### Results for crystals of space group P3m1: elastic constant C44, bulk modulus and Poisson's ratio

For 10 crystals of space group P3m1, the elastic constant C44, bulk modulus and Poisson's ratio were calculated in the unnamed code at the PBEsol level and are listed in the table.

```
crystal,C44 (GPa),bulk modulus (GPa),Poisson's ratio
ZrNb3Al2C2,131.68,170.89,0.23
HfMoPC,122.83,221.22,0.26
Ge3Sn2C,34.55,69.40,0.27
Al3Ga2InP6,34.85,81.93,0.28
ScAl5N6,66.29,187.36,0.30
CuPtIrRu,67.52,278.72,0.33
Mg2Zn2TeS3,15.84,57.09,0.34
MgZnSeS,16.76,60.48,0.35
Zn3Hg3Se2S4,18.29,63.06,0.35
Cd2Hg2Te3Se,11.15,42.89,0.36
```

The elastic constant C44 and the bulk modulus tend to rise together: where the elastic constant C44 is higher, the bulk modulus is usually higher. The tendency does not hold for ZrNb3Al2C2 and CuPtIrRu. With an elastic constant C44 of 131.68 GPa against 67.52 GPa, ZrNb3Al2C2 still has a bulk modulus of 170.89 GPa, which is lower than the 278.72 GPa of CuPtIrRu. The mean bulk modulus is 55.48 GPa for the 3 crystals that contain selenium and 152.37 GPa for all others.